For 11 crystals that contain aluminium, I give the formation energy and minimum direct gap below. These are calculated values, obtained with rev-vdW-DF2 as implemented in Quantum ESPRESSO. I took the mean atomic mass from the formula, not from the calculations.

| crystal | structure | mean atomic mass (u) | formation energy (eV/atom) | minimum direct gap (eV) |
|---|---|---|---|---|
| Al3GaB2N6 | Cm | 21.36 | −0.89 | 1.987 |
| AlB3P2N2 | P3m1 | 18.67 | −0.12 | 0.686 |
| Al3B5N8 | Amm2 | 15.44 | −0.97 | 2.521 |
| AlGa2BN4 | P-6m2 | 29.16 | −0.17 | 1.483 |
| AlB5P2N4 | Cm | 16.58 | −0.48 | 1.245 |
| AlB3N4 | Imm2 | 14.43 | −0.96 | 2.737 |
| Al2TeSe | P-3m1 | 65.13 | −0.55 | 1.364 |
| AlB7N8 | Imm2 | 13.42 | −1.06 | 2.673 |
| AlGeTe3 | P-31m | 96.48 | −0.23 | 0.987 |
| AlInBN3 | Cmcm | 32.44 | −0.42 | 1.197 |
| Sc3AlB2N6 | Cm | 22.29 | −1.19 | 1.729 |

AlB3N4 has the largest minimum direct gap here (2.737 eV), while AlB3P2N2 has the smallest (0.686 eV). I see a tendency for a higher formation energy to go with a smaller minimum direct gap. It is not without exceptions. I note an exception in AlB3N4 and Sc3AlB2N6. The formation energy is −0.96 eV/atom for AlB3N4 and −1.19 eV/atom for Sc3AlB2N6, and the minimum direct gap is 2.737 eV and 1.729 eV, so the minimum direct gap of AlB3N4 is larger.

Whether each crystal here can actually be made is beyond what these calculations show. Some exist only on paper.